For 9 crystals that contain indium, the table gives the band gap and mean nearest-neighbour distance as calculated with r2SCAN in VASP 6.6.1. The mean atomic mass is not a result of the calculations but follows directly from the formula.

```
crystal      structure  mean atomic mass (u)  band gap (eV)  mean nearest-neighbour distance (Å)
ScAl2In2N5       I-4m2                    40          1.514                                2.010
Al3GaInSb5          Cm                    87          1.050                                2.683
AlIn3SbAsP2         Cm                    79          0.583                                2.517
Al3In2N5          R-3m                    38          2.922                                2.114
GaInAsP           P3m1                    73          0.267                                2.479
InTlCu2Se4         I-4                    95          0.000                                2.479
GaIn2N3           Immm                    57          0.746                                2.208
LiIn         CsCl type                    61          0.000                                2.929
Al3In2B3N8          Pm                    28          2.382                                1.729
```

Crystals with a higher mean atomic mass tend to have a larger mean nearest-neighbour distance as well, though not without exception. InTlCu2Se4 and LiIn go against this tendency: InTlCu2Se4 has the higher mean atomic mass of the two (95 u against 61 u), yet its mean nearest-neighbour distance, 2.479 Å, is smaller than that of LiIn, 2.929 Å. The mean nearest-neighbour distance ranges from 1.729 Å for Al3In2B3N8 to 2.929 Å for LiIn.